Using VASP 6.6.1, I obtained the change in volume per atom, distance to the site's neighbours and substitution energy of 9 silver-doped crystals at the PBEsol level. These calculated values are listed in the table.

| crystal | crystal structure | defect | change in volume (%) | mean distance to neighbours (Å) | substitution energy (eV) |
|---|---|---|---|---|---|
| MgZnO2 | Pmn2_1 | Ag-doped, +1% biaxial strain in the (001) plane, cell of 32 atoms | 1.6 | 2.202 | 3.9 |
| Na3BiO4 | P2/c | Ag-doped, cell of 32 atoms | 0.8 | 2.447 | 2.8 |
| Zn6TeSeS4 | R3 | Ag-doped, cell of 24 atoms | 0.8 | 2.532 | 1.9 |
| TiPt3 | Cu3Au type | Ag-doped, cell of 32 atoms | 0.3 | 2.778 | 1.4 |
| CaCdAu2 | Heusler | Ag-doped, cell of 32 atoms | 0.1 | 3.001 | 0.5 |
| BaMg2P2 | P-3m1 | Ag-doped, cell of 30 atoms | −0.6 | 2.639 | 1.9 |
| GaInPt | half-Heusler | Ag-doped, cell of 24 atoms | −0.6 | 2.692 | 0.9 |
| Mg4AlSb | R-3m | Ag-doped, cell of 24 atoms | −1.0 | 3.095 | 0.0 |
| MgIn2 | I4/mmm | Ag-doped, cell of 27 atoms | −1.2 | 3.136 | 0.2 |

In this set, the substitution energy is highest for Ag-doped MgZnO2 and lowest for Ag-doped Mg4AlSb, at 3.9 eV and 0.0 eV respectively. On the whole, the substitution energy falls as the distance to the site's neighbours rises: where the distance to the site's neighbours is larger, the substitution energy is mostly lower. This does not hold for Ag-doped TiPt3 and Ag-doped GaInPt. Although Ag-doped TiPt3 has the larger distance to the site's neighbours (2.778 Å against 2.692 Å), its substitution energy (1.4 eV) is higher than that of Ag-doped GaInPt (0.9 eV).